### Computed outward shift of the neighbours and defect formation energy for point defects in crystals that contain zinc

For 9 point defects in crystals that contain zinc, the table gives the outward shift of the neighbours and defect formation energy, all calculated in SevenNet at the SevenNet-l3i5 level.

| crystal | crystal structure | defect | mean outward shift of neighbours (Å) | defect formation energy (eV) |
|---|---|---|---|---|
| RbZn4As3 | P4/mmm | As-on-Zn antisite, cell of 32 atoms | 0.056 | 1.053 |
| Zn4TeSeS2 | Pm | S-on-Se antisite, cell of 32 atoms | -0.097 | -0.057 |
| Mg4Zn3O7 | Cm | O vacancy (site 1 of 7), cell of 27 atoms | -0.095 | 4.406 |
| MgZnCd2O4 | P3m1 | Cd-on-Mg antisite, cell of 32 atoms | 0.169 | 3.123 |
| Zn2Cd3SeS4 | R3m | S vacancy (site 3 of 4), cell of 29 atoms | 0.149 | 3.234 |
| Zn4CdTe4Se | R3m | Cd-on-Te antisite (site 4 of 4), cell of 30 atoms | 0.096 | 2.228 |
| ZnSb2O4 | P4_2/mbc | O vacancy (next to 1 Sb and 2 Zn), cell of 27 atoms | -0.127 | 3.854 |
| Zn6SeS5 | P3m1 | S vacancy (site 3 of 5), cell of 35 atoms | -0.020 | 3.726 |
| ZnCu2PbS4 | I-4 | Zn vacancy, cell of 31 atoms | -0.020 | 2.603 |

Among these, the O vacancy in Mg4Zn3O7 has the highest defect formation energy (4.406 eV) and the S-on-Se antisite in Zn4TeSeS2 has the lowest defect formation energy (-0.057 eV). Knowing the outward shift of the neighbours of a crystal here doesn't tell you much about its defect formation energy. All defects here are neutral. Their energies refer to atoms exchanged with the pure elements.